The table lists shear modulus, minimum optical phonon frequency, elastic constant C33 and elastic constant C11 for 8 crystals that contain nickel, calculated with SevenNet-l3i5 in SevenNet.

```
crystal             shear modulus (GPa)  min. optical phonon at Γ (cm⁻¹)  C33 (GPa)  C11 (GPa)
Ni3Os (I4/mmm)                      102                              182      433.1      398.6
Ni2Pd (CdI2 type)                    64                               84      328.7      275.7
CoNi2Cu2 (R3m)                       64                               70      311.1      322.6
FeCoNi3Pt3 (P-4m2)                   85                               78      300.2      355.2
CoNi3PdPt3 (P-4m2)                   79                               91      295.4      319.2
HfTiNiSi2 (I-4m2)                    30                               69      246.4      156.3
ZrTiNi2O6 (R3)                       61                              158      206.1      277.5
SrCoNiAs2 (I-4m2)                    22                               51       43.5      141.3
```

- Crystals with a higher elastic constant C11 mostly have a higher shear modulus.
- Compared with CoNi3PdPt3, CoNi2Cu2 has the higher elastic constant C11 (322.6 GPa against 319.2 GPa), yet its shear modulus of 64 GPa is lower than the 79 GPa of CoNi3PdPt3.
- The elastic constant C11 ranges from 141.3 GPa for SrCoNiAs2 to 398.6 GPa for Ni3Os.

The calculations leave open whether every crystal here can be made. Some exist only on paper.